This table contains 14 crystals of four elements. For each, the effective hole mass, effective electron mass and band gap were calculated with mBJ in VASP. The structures used here come from a prior relaxation with PBEsol.

```
crystal      structure  hole mass (mₑ)  electron mass (mₑ)  band gap (eV)
ZnSi2GeO6           R3            1.76                1.25          5.300
CsCdP3O6            R3            1.41                1.13          5.191
ScGaBi2O6          R-3            2.62                0.57          3.610
CdPbSeS           P3m1            0.79                0.48          1.935
Sr2HfSnS6        P-3m1            0.71                0.43          1.558
LiSnNO          Pca2_1            1.24                0.42          2.858
HfSi2SnO8         Imm2            1.84                0.41          4.664
ScZnInO4           R3m            2.06                0.40          3.401
Y2Al3GaN6           Cm            1.58                0.38          3.440
Al3Ga2InN6          Cm            0.73                0.30          3.573
MgZn3SeS3          R3m            0.56                0.27          3.165
Al3InSb2As2         Pm            0.26                0.26          1.296
Al2GaIn2N5         R3m            0.70                0.22          1.693
GaAgSeS             Cc            0.58                0.21          1.816
```

The band gap ranges from 1.296 eV for Al3InSb2As2 to 5.300 eV for ZnSi2GeO6. Ordering the crystals by effective hole mass shows that the band gap is generally larger where the effective hole mass is larger. Compared with CsCdP3O6, ScZnInO4 has a larger effective hole mass (2.06 mₑ against 1.41 mₑ) but a band gap that is smaller (3.401 eV against 5.191 eV). This pair runs against the tendency.